Calculated minimum optical phonon frequency, band gap and density are given for 10 crystals that contain arsenic, using WC as implemented in GPAW 26.7.0.

```
crystal,structure,min. optical phonon at Γ (cm⁻¹),band gap (eV),density (g/cm³)
AlIn3As4,P-43m,47.28,0.2,5.23
GaAs,wurtzite,52.51,0.3,5.22
AlInSbAs,Pmm2,54.51,0.2,4.96
Ca2MgAsN,P4/mmm,55.72,0.0,3.39
Al3Sb2As,I-4m2,59.55,0.9,4.10
Ga2AsP,R3m,65.52,0.8,4.68
Ga3AlAs4,P-43m,69.70,0.7,4.84
AlInAsP,Pmm2,76.56,1.0,4.29
Ga5As4P,I-4,87.04,0.6,5.01
ZrCoAs,half-Heusler,222.85,1.2,7.75
```

Crystals with a larger band gap tend to have a higher minimum optical phonon frequency as well. For Al3Sb2As and Ga5As4P, the trend is reversed: 0.9 eV against 0.6 eV in band gap, but 59.55 cm⁻¹ against 87.04 cm⁻¹ in minimum optical phonon frequency, so the minimum optical phonon frequency of Al3Sb2As is lower. A further exception is GaAs: its band gap of 0.3 eV is larger than the 0.0 eV of Ca2MgAsN, yet its minimum optical phonon frequency of 52.51 cm⁻¹ is lower than that of Ca2MgAsN (55.72 cm⁻¹). Across the set, minimum optical phonon frequency spans 47.28 cm⁻¹ (AlIn3As4) to 222.85 cm⁻¹ (ZrCoAs).